**The band gap and surface energy of films that contain oxygen, calculated**

Listed below are 8 films that contain oxygen with their band gap and surface energy. All values were calculated with r2SCAN, using GPAW 26.7.0.

\begin{tabular}{lrrrr}
\hline
crystal & crystal structure & film & band gap (eV) & surface energy (J/m²) \\
\hline
Al2O3(100) & C2/m & 11.6 Å & 5.324 & 0.8 \\
HfO2(100) & I4\_1/amd & 8.0 Å & 4.782 & 1.2 \\
TiO2(10-11) & P6\_222 & 7.8 Å & 3.863 & 0.3 \\
SnO2(0001) & P3\_221 & 10.4 Å & 2.320 & 0.7 \\
TiRuO4(100) & P-42\_1m & 7.0 Å & 0.000 & 1.4 \\
YAlO3(11-20) & R-3c & 7.9 Å & 4.642 & 1.5 \\
YNbO4(010) & Imm2 & 13.2 Å & 4.226 & 0.8 \\
Ta2O5(001) & C2/c & 5.4 Å & 3.147 & 1.7 \\
\hline
\end{tabular}

Of the crystals listed, Ta2O5(001) has the highest surface energy (1.7 J/m²). The lowest belongs to TiO2(10-11) (0.3 J/m²). No clear pattern links the surface energy to the band gap among these crystals.